# Net spin moment per atom, work function and surface energy across a set of films with (110) faces

The following table summarises calculated net spin moment per atom, work function and surface energy for 9 films with (110) faces, obtained with PBE in VASP.

| crystal | crystal structure | film | net moment per atom (μB) | work function (eV) | surface energy (J/m²) |
|---|---|---|---|---|---|
| Fe(110) | bcc | 4.0 Å | 2.65 | 4.77 | 2.40 |
| MnFeNi2(110) | P4mm | 3.5 Å | 2.07 | 4.54 | 2.07 |
| FeNi(110) | P4/mmm | 3.6 Å | 1.82 | 4.62 | 2.28 |
| Co(110) | fcc | 15.0 Å | 1.69 | 4.41 | 2.41 |
| AlFe3(110) | Fm-3m | 8.1 Å | 1.66 | 4.68 | 2.14 |
| Fe3Si(110) | Fm-3m | 5.9 Å | 1.56 | 4.75 | 2.23 |
| Co2NiIr(110) | Pmmm | 6.3 Å | 1.16 | 5.13 | 1.99 |
| NaCr2S4(110) | P2/m | 9.0 Å | 0.71 | 5.03 | 0.42 |
| ZrCrRu2(110) | P4/mmm | 8.9 Å | 0.48 | 4.19 | 1.96 |

The net spin moment per atom and the surface energy broadly rise together. Where the net spin moment per atom is larger, the surface energy is usually higher too. A counterexample is provided by MnFeNi2(110), whose net spin moment per atom of 2.07 μB is larger than the 1.69 μB of Co(110), while its surface energy of 2.07 J/m² is lower than that of Co(110), which is 2.41 J/m². For the 5 crystals that contain iron, the surface energy averages 2.22 J/m². The remaining entries average 1.70 J/m².